## Crystals of space group P3m1 compared by band gaps

The table below lists the band gaps of 11 crystals of space group P3m1, calculated with LAK in VASP. Structures used here had been relaxed beforehand with PBE+D3(BJ). Mean atomic masses were derived from the formulas, not obtained from the calculations.

| crystal | mean atomic mass (u) | band gap (eV) |
|---|---|---|
| VMoTeSeS2 | 69.60 | 0.00 |
| NbWMo2Se8 | 91.70 | 0.00 |
| ReW2MoSe8 | 106.80 | 0.00 |
| NbSnTe4 | 120.34 | 0.00 |
| ReWTeS3 | 98.97 | 0.00 |
| Mo2Te2SeS | 93.02 | 0.17 |
| MoSeS | 68.99 | 0.66 |
| Mo2SeS3 | 61.18 | 0.88 |
| Zr2SeS3 | 59.60 | 0.92 |
| In4Se3S | 91.03 | 1.17 |
| AlGa3SeS3 | 51.41 | 2.01 |

As a general tendency, a larger band gap goes with a lower mean atomic mass in this table. One exception: Mo2Te2SeS has the larger band gap (0.17 eV against 0.00 eV for VMoTeSeS2), yet its mean atomic mass (93.02 u) is higher than that of VMoTeSeS2 (69.60 u). The 4 crystals that contain tellurium have a mean band gap of 0.04 eV. The others average 0.81 eV.